### Crystals of three elements: volume per atom, maximum zone-centre phonon frequency without LO shift and minimum optical phonon frequency

The table lists the volume per atom, maximum zone-centre phonon frequency without LO shift and minimum optical phonon frequency of 17 crystals of three elements. The values were calculated with PBEsol in GPAW. The mean atomic mass comes from the formula alone, not from the calculations.

| crystal | structure | volume per atom (Å³) | max. phonon at Γ, no LO shift (cm⁻¹) | mean atomic mass (u) | min. optical phonon at Γ (cm⁻¹) |
|---|---|---|---|---|---|
| MgCdTe2 | P3m1 | 33.605 | 245.97 | 97.98 | 31.5 |
| K2BaS2 | P-3m1 | 31.674 | 199.86 | 55.93 | 83.0 |
| Pb3Te2Se | P-3m1 | 31.517 | 129.50 | 159.30 | 42.7 |
| BaCa3O | Pm-3m | 29.280 | 214.79 | 54.71 | -175.0 |
| SnPbSe2 | P4/nmm | 27.157 | 130.80 | 120.96 | 29.8 |
| In3AsP2 | Imm2 | 26.158 | 324.87 | 80.22 | 56.2 |
| Cd2HgS3 | I-4m2 | 24.943 | 282.12 | 86.93 | 33.0 |
| AlBSb2 | R3m | 23.222 | 549.40 | 70.33 | 55.5 |
| YPS4 | I-4 | 21.991 | 546.97 | 41.35 | 83.1 |
| AlAu2Sn | P-6m2 | 20.358 | 209.44 | 134.91 | 46.6 |
| Al2BAs3 | P3m1 | 19.842 | 629.19 | 48.26 | 61.3 |
| TaRuSb | half-Heusler | 19.079 | 236.17 | 134.59 | 164.0 |
| NbRhGe | half-Heusler | 17.212 | 248.19 | 89.48 | 203.1 |
| AgPd2Ru | Heusler | 15.134 | 193.02 | 105.44 | 139.1 |
| CeCo2Si2 | I4/mmm | 14.730 | 391.44 | 62.83 | 149.3 |
| ZrCo2Si2 | I4/mmm | 13.216 | 519.69 | 53.05 | 173.5 |
| HfGeO4 | Cmmm | 11.048 | 807.62 | 52.52 | 124.8 |

Crystals with a higher minimum optical phonon frequency mostly have a smaller volume per atom. Compare K2BaS2 and Cd2HgS3. The minimum optical phonon frequency is 83.0 cm⁻¹ for K2BaS2 and 33.0 cm⁻¹ for Cd2HgS3. The volume per atom is 31.674 Å³ for K2BaS2 and 24.943 Å³ for Cd2HgS3. So K2BaS2 has the higher minimum optical phonon frequency but the larger volume per atom. NbRhGe is another exception. Its minimum optical phonon frequency of 203.1 cm⁻¹ is higher than that of HfGeO4 (124.8 cm⁻¹), yet its volume per atom of 17.212 Å³ is larger than the 11.048 Å³ of HfGeO4. MgCdTe2 has the largest volume per atom in the table (33.605 Å³). The smallest belongs to HfGeO4 (11.048 Å³). In the table, a negative phonon frequency stands for an imaginary frequency. An imaginary frequency means that the structure is not stable in this form.